# Crystals that contain oxygen: band gaps

The table lists the band gaps of 17 crystals that contain oxygen, calculated with PBE in GPAW 26.7.0. All calculations start from geometries previously relaxed with PBEsol. The values of mean atomic mass derive from the composition, not from the calculations.

| crystal | band gap (eV) | mean atomic mass (u) |
|---|---|---|
| Sr3SnO (Pm-3m) | 0.0 | 80 |
| TiRuPb2O6 (I4/m) | 0.0 | 66 |
| Fe3O4 (Fd-3m) | 0.0 | 33 |
| Ba2ZrRuO6 (Fm-3m) | 0.0 | 56 |
| Cd2Sb2O7 (Fd-3m) | 0.6 | 53 |
| AlBiO3 (I4/mcm) | 1.6 | 57 |
| TaVO5 (Pmn2_1) | 1.6 | 45 |
| ZrTiO4 (I-4m2) | 2.2 | 34 |
| Na4I2O (I4/mmm) | 2.4 | 52 |
| ScInO3 (P6_3/mmc) | 2.4 | 42 |
| LuScGa2O6 (P-3m1) | 2.6 | 46 |
| NaNbO3 (R-3) | 4.1 | 33 |
| Li2HClO (Pnma) | 5.3 | 13 |
| Li2O (antifluorite) | 5.4 | 10 |
| HfSiO4 (I4_1/amd) | 5.5 | 45 |
| RbClO4 (Cmcm) | 5.6 | 31 |
| AlHO2 (Pmn2_1) | 6.1 | 15 |

A close agreement in band gap between Li2O (5.4 eV) and HfSiO4 (5.5 eV) is not reflected in their mean atomic mass, which is 10 u for Li2O and 45 u for HfSiO4. A larger band gap is, for the most part, accompanied by a lower mean atomic mass. The tendency does not hold for Na4I2O and Fe3O4. Although Na4I2O has a larger band gap (2.4 eV, against 0.0 eV for Fe3O4), its mean atomic mass of 52 u is higher than the 33 u of Fe3O4.